## Crystals of two elements, with mean nearest-neighbour distance, minimum direct gap, refractive index and maximum zone-centre phonon frequency without LO shift

Below are 14 crystals of two elements, each with its mean nearest-neighbour distance, minimum direct gap, refractive index and maximum zone-centre phonon frequency without LO shift as calculated with PBE+D3 in VASP.

| crystal | structure | mean nearest-neighbour distance (Å) | minimum direct gap (eV) | long-wavelength refractive index | max. phonon at Γ, no LO shift (cm⁻¹) |
|---|---|---|---|---|---|
| NaI | rock salt | 3.198 | 3.737 | 1.852 | 113.67 |
| NaBr | rock salt | 2.974 | 4.191 | 1.696 | 125.53 |
| BaS | rock salt | 3.189 | 2.301 | 2.192 | 142.07 |
| NaCl | rock salt | 2.821 | 5.098 | 1.582 | 155.77 |
| MgTe | wurtzite | 2.782 | 2.536 | 2.343 | 263.64 |
| SrF2 | fluorite | 2.526 | 6.933 | 1.493 | 278.43 |
| CdF2 | fluorite | 2.366 | 3.467 | 1.677 | 294.74 |
| CaF2 | fluorite | 2.376 | 7.447 | 1.504 | 315.22 |
| GaP | zinc blende | 2.369 | 1.736 | 3.236 | 350.54 |
| MgF2 | fluorite | 2.149 | 6.942 | 1.448 | 394.29 |
| AlP | zinc blende | 2.371 | 3.229 | 2.849 | 433.95 |
| AlN | rock salt | 2.023 | 5.641 | 2.265 | 463.87 |
| AlN | wurtzite | 1.893 | 4.180 | 2.125 | 720.60 |
| BP | zinc blende | 1.959 | 3.415 | 3.031 | 812.44 |

Crystals with a larger minimum direct gap mostly have a lower refractive index. Compare AlN (rock salt) and CdF2. The minimum direct gap of AlN (rock salt) is larger, 5.641 eV against 3.467 eV, but its refractive index is higher: 2.265 against 1.677. A further exception is BP compared with BaS. By minimum direct gap, BP comes out ahead with 3.415 eV against 2.301 eV. Its refractive index is nonetheless higher, 3.031 against 2.192. CdF2 (minimum direct gap 3.467 eV) and BP (minimum direct gap 3.415 eV) are nearly level in minimum direct gap. In refractive index they differ clearly, 1.677 against 3.031.